## Density and band gap for a set of crystals of space group Cmc2_1

Using VASP at the r2SCAN+rVV10 level, we obtained the density and band gap of 9 crystals of space group Cmc2_1, as listed below.

| crystal | density (g/cm³) | band gap (eV) |
|---|---|---|
| GeSnTe4 | 6.13 | 0.000 |
| SnTe | 6.33 | 0.355 |
| ZrGeTe4 | 6.21 | 0.457 |
| SnSe | 6.03 | 0.718 |
| Na2Se3 | 3.92 | 0.807 |
| Na2Se2S | 3.38 | 0.992 |
| SnS | 5.07 | 1.067 |
| Na2S3 | 2.29 | 1.491 |
| ScHO2 | 3.09 | 4.963 |

With few exceptions, the density is lower where the band gap is larger. Exceptions do occur. SnTe has a larger band gap than GeSnTe4 (0.355 eV against 0.000 eV), yet its density is higher (6.33 g/cm³ against 6.13 g/cm³).